VASP calculations with r2SCAN gave the band gap and effective electron mass of the 6 single layers in the table. Relaxation of the structures had been done earlier, with rev-vdW-DF2.

```
crystal    band gap (eV)  electron mass (mₑ)
BN                   5.3                0.93
LiH2NO3              2.9                2.98
MoS2                 1.9                0.46
ScGeBiTe4            1.0                0.52
CrSiTe3              0.8                0.49
HfPtSe2S2            0.8                0.42
```

- The effective electron mass ranges from 0.42 mₑ for HfPtSe2S2 to 2.98 mₑ for LiH2NO3.
- Sorting by effective electron mass roughly sorts by band gap as well, with larger band gaps mostly among crystals of larger effective electron mass.
- The tendency fails for LiH2NO3 compared with BN. Its effective electron mass is larger (2.98 mₑ against 0.93 mₑ), but its band gap is smaller (2.9 eV against 5.3 eV).